Results for crystals of space group P-3m1: band gaps

We calculated the band gaps of 9 crystals of space group P-3m1 with rVV10, running VASP 6.6.1, and the values are set out in the table below. All structures used here had first been relaxed with PBE+D3(BJ). No calculation was needed for the mean atomic mass, which was obtained from the formula of each crystal.

| crystal | mean atomic mass (u) | band gap (eV) |
|---|---|---|
| WMoS4 | 68 | 0.737 |
| ReMoS4 | 68 | 0.000 |
| PtMoS4 | 70 | 0.000 |
| PtSnS4 | 74 | 0.538 |
| TaWS4 | 82 | 0.000 |
| In2SeS | 85 | 0.432 |
| SiSn4Se10 | 86 | 0.151 |
| GeSn4Se10 | 89 | 0.000 |
| ZrSn4Se10 | 90 | 0.211 |

Between the band gap and the mean atomic mass, no clear relation could be made out for these crystals.